Calculated values of effective electron mass and band gap follow for 6 crystals that contain germanium. Method: LDA+U. Program: SIESTA. The input structures had already been relaxed using PBEsol. The mean atomic mass is not a calculated result. It follows from the formula.

```
crystal        structure  mean atomic mass (u)  electron mass (mₑ)  band gap (eV)
HfGeO4            Pmn2_1                  52.5               0.359            1.9
Li4Ti2SiGeO10      P-4m2                  21.3               1.757            3.8
ZrGeO4              P2/c                  38.0               1.557            3.2
GeO2              P3_221                  34.9               0.434            3.2
Mg4GeSnO8           P2/m                  29.8               0.308            3.0
HfSi2GeO8          I-4m2                  36.3               0.383            1.3
```

The effective electron mass ranges from 0.308 mₑ for Mg4GeSnO8 to 1.757 mₑ for Li4Ti2SiGeO10. Sorting by effective electron mass roughly sorts by band gap too. A larger effective electron mass mostly means a larger band gap. HfSi2GeO8 and Mg4GeSnO8 go against this. HfSi2GeO8 has the larger effective electron mass (0.383 mₑ against 0.308 mₑ), yet its band gap is smaller: 1.3 eV against 3.0 eV.